What follows is a table of maximum atomic spin moments for 12 crystals that contain selenium, computed with r2SCAN in VASP. For the crystal structures, a relaxation with another method, rev-vdW-DF2, was done first. Unlike the other columns, the mean atomic mass is simply worked out from the formula and is not a computed result.

| crystal | structure | mean atomic mass (u) | max. spin moment of an atom (μB) |
|---|---|---|---|
| CrPSe3 | C2/m | 64.0 | 3.033 |
| FeSe | Cmme | 67.4 | 2.675 |
| FeWSeS3 | P3m1 | 69.1 | 1.792 |
| HfVSe2S2 | P-3m1 | 75.2 | 1.372 |
| VW3SeS7 | P3m1 | 75.5 | 0.997 |
| VReSe2S2 | P-6m2 | 76.5 | 0.972 |
| NbFeSe4 | P-6m2 | 77.4 | 2.475 |
| VPtSnSe6 | P3m1 | 93.2 | 1.687 |
| VMoTe2Se2 | P3m1 | 93.3 | 1.141 |
| CrPtSe4 | P2/m | 93.8 | 2.988 |
| CrTl2Co3Se4 | P-4m2 | 95.3 | 3.008 |
| Eu2ZnSe3 | I4/mmm | 101.0 | 6.429 |

Of the crystals in the table, Eu2ZnSe3 has the largest maximum atomic spin moment (6.429 μB) and VReSe2S2 the smallest maximum atomic spin moment (0.972 μB). If you sort the crystals by maximum atomic spin moment, the mean atomic mass jumps around without any clear trend. A similar maximum atomic spin moment does not guarantee a similar mean atomic mass. CrPSe3 and CrPtSe4 sit at 3.033 μB and 2.988 μB, yet their mean atomic mass values are 64.0 u and 93.8 u. The 5 crystals that contain vanadium have a mean maximum atomic spin moment of 1.234 μB, the others one of 3.200 μB.